**Crystals that contain indium: elastic constant C12, Debye temperature and shear modulus**

Using MACE-MPA-0 in MACE 0.3.16, we calculated the elastic constant C12, Debye temperature and shear modulus of 11 crystals that contain indium, and the results are listed below.

```
crystal	C12 (GPa)	elastic Debye temperature (K)	shear modulus (GPa)
ScAlInN3 (P3m1)	145	649.66	109.4
LuInN2 (P4/mmm)	65	491.16	124.7
GaInO3 (R3m)	138	469.08	66.8
ZnIn2SnO6 (R3)	126	404.46	53.5
In4Si3O12 (I-43d)	46	369.11	33.7
AlInP2 (P3m1)	63	364.00	35.3
AlIn2P3 (I-4m2)	35	342.06	35.2
In2AsP (R3m)	44	241.96	24.1
Ga4InSb4P (I-4)	32	238.75	25.6
InAgPt6 (P4/mmm)	156	232.05	54.6
In3Ag2 (P-3m1)	46	99.22	5.5
```

For elastic constant C12, the extremes are InAgPt6 (156 GPa), with the highest value, and Ga4InSb4P (32 GPa), with the lowest value. There is a general tendency for the elastic constant C12 to be higher in crystals whose shear modulus is higher.

Exceptions exist. Take LuInN2: its shear modulus, 124.7 GPa, is higher than that of InAgPt6, 54.6 GPa. Yet its elastic constant C12, 65 GPa, is lower than that of InAgPt6, 156 GPa. AlIn2P3 and In3Ag2 are another exception: AlIn2P3 has the higher shear modulus (35.2 GPa against 5.5 GPa), yet its elastic constant C12 is lower (35 GPa against 46 GPa). The 4 crystals that contain phosphorus have a mean elastic constant C12 of 44 GPa. The rest average 103 GPa.

These results do not show which of the crystals can be made, and some of them have only ever existed on paper.